The table below lists the minimum direct gaps of 7 crystals with the zinc-blende structure, which I calculated with LDA in FLEUR. Before these calculations, all structures had been relaxed with r2SCAN. Mean atomic mass is fixed by the formula, so it is not a result of these calculations.

```
crystal,minimum direct gap (eV),mean atomic mass (u)
GeC,3.42,42.32
AlAs,1.78,50.95
GaN,1.77,41.87
GaP,1.60,50.35
InP,0.36,72.90
CdSe,0.28,95.69
GaAs,0.23,72.32
```

The minimum direct gap ranges from 0.23 eV for GaAs to 3.42 eV for GeC. I see a tendency for the mean atomic mass to run against the minimum direct gap: where the minimum direct gap is larger, the mean atomic mass is mostly lower. One exception is GeC: its minimum direct gap is larger than that of GaN (3.42 eV against 1.77 eV), yet its mean atomic mass is higher (42.32 u against 41.87 u). Along the series GaN 1.77 eV, GaP 1.60 eV, GaAs 0.23 eV, only one element changes, moving down its group, and the minimum direct gap falls at every step.